### Crystals that contain tin: calculated elastic constant C13, density and mean nearest-neighbour distance

This table gives elastic constant C13, density and mean nearest-neighbour distance for 15 crystals that contain tin. The values are not measured. They were calculated with rev-vdW-DF2, using VASP.

| crystal | structure | C13 (GPa) | density (g/cm³) | mean nearest-neighbour distance (Å) |
|---|---|---|---|---|
| ZnSnS2 | R3m | 9.60 | 4.1 | 2.442 |
| SnS2 | R-3m | 11.21 | 4.4 | 2.593 |
| SnBr2 | CdI2 type | 10.73 | 4.5 | 3.013 |
| SnPbBr6 | P312 | 2.61 | 4.7 | 2.707 |
| SnPbBr4 | R-3m | 11.11 | 5.1 | 3.035 |
| GeSnO2 | P4/nmm | 15.29 | 5.8 | 2.165 |
| GeSnO2 | P4mm | 12.08 | 5.8 | 2.136 |
| ZnSnTe2 | P4mm | 11.88 | 5.9 | 2.839 |
| Sn2TeSe | P4/mmm | 5.46 | 6.2 | 3.105 |
| SnO | P4/nmm | 14.40 | 6.2 | 2.246 |
| SnTe2 | R-3m | 31.66 | 6.6 | 3.029 |
| WSnSe4 | P-6m2 | 20.25 | 7.4 | 2.658 |
| SnPbO2 | P4/nmm | 14.51 | 7.7 | 2.279 |
| SnPbO2 | P4mm | 17.04 | 7.8 | 2.259 |
| SnPb3O6 | R3 | 45.26 | 8.4 | 2.162 |

Crystals with a higher elastic constant C13 mostly have a higher density as well. This is a tendency, not a strict rule. Compare SnS2 and Sn2TeSe. SnS2 has the higher elastic constant C13, 11.21 GPa against 5.46 GPa. Its density, however, is lower: 4.4 g/cm³ against 6.2 g/cm³.

The mean elastic constant C13 is 8.15 GPa for the 3 crystals that contain bromine and 17.39 GPa for the crystals that do not. The highest elastic constant C13 in the table belongs to SnPb3O6 (45.26 GPa), and the lowest to SnPbBr6 (2.61 GPa).